**Calculated mean nearest-neighbour distance and density across crystals of two elements**

For 9 crystals of two elements, the mean nearest-neighbour distance and density listed here were calculated with rSCAN, using VASP.

```
crystal           mean nearest-neighbour distance (Å)  density (g/cm³)
MgS2 (P6_3/mmc)                                 2.249            2.412
AlO (I4/mmm)                                    1.913            2.816
SiGe (Imm2)                                     2.391            3.904
ZnO (P4_2/mnm)                                  1.941            5.455
ScNi (CsCl type)                                2.725            5.525
WSe3 (ReO3 type)                                2.452            5.925
PtP2 (Pa-3)                                     2.251            9.104
ZnRe (CsCl type)                                2.613           15.208
HfAu (P4/nmm)                                   2.839           16.260
```

With 2.839 Å, HfAu has the largest mean nearest-neighbour distance in the table, and AlO has the smallest, at 1.913 Å. In general, a higher density goes together with a larger mean nearest-neighbour distance, though not in every case.

An exception appears with PtP2 and ScNi. Although PtP2 has the higher density (9.104 g/cm³ against 5.525 g/cm³), its mean nearest-neighbour distance of 2.251 Å is smaller than the 2.725 Å of ScNi. ZnO and ScNi have nearly the same density (5.455 g/cm³ and 5.525 g/cm³) but clearly different mean nearest-neighbour distances (1.941 Å and 2.725 Å).